Calculations with AM05 in SIESTA 5.4.2 gave the lattice parameter a, band gap and density of 18 crystals of space group P3m1 that contain sulfur, which are listed here.

| crystal | a (Å) | band gap (eV) | density (g/cm³) |
|---|---|---|---|
| Hg2TeS | 4.4398 | 0.0 | 7.521 |
| CdHgTeS | 4.3595 | 0.0 | 6.660 |
| Cd4Se3S | 4.2878 | 0.8 | 5.364 |
| Cd6Se5S | 4.2820 | 0.8 | 5.521 |
| Cd2SeS | 4.2529 | 0.9 | 5.137 |
| Mg6Se5S | 4.2353 | 2.8 | 3.013 |
| Mg4Se3S | 4.2208 | 2.8 | 2.923 |
| ZnCd2HgSe2S2 | 4.1799 | 0.2 | 5.707 |
| MgPbS2 | 4.1599 | 1.2 | 4.248 |
| ZnCd2SeS2 | 4.1071 | 1.3 | 4.901 |
| Zn4Se3S | 3.9759 | 1.5 | 4.941 |
| CdZnS2 | 3.9707 | 1.6 | 4.489 |
| Zn6Se5S | 3.9660 | 1.6 | 5.151 |
| Zn5Hg3S8 | 3.9391 | 0.7 | 5.616 |
| Zn2HgS3 | 3.9352 | 0.8 | 5.422 |
| Zn2CdS3 | 3.9222 | 1.6 | 4.358 |
| Zn4SeS3 | 3.8685 | 1.7 | 4.413 |
| CdCuS2 | 3.8374 | 0.0 | 4.792 |

Averaged over the 3 crystals that contain magnesium, the band gap is 2.3 eV, against 0.9 eV for the rest. The band gap is mostly smaller where the density is higher, though not in every case. The tendency does not hold for Cd4Se3S and CdCuS2. Although Cd4Se3S has the higher density, 5.364 g/cm³ compared with 4.792 g/cm³, its band gap of 0.8 eV is larger than the 0.0 eV of CdCuS2.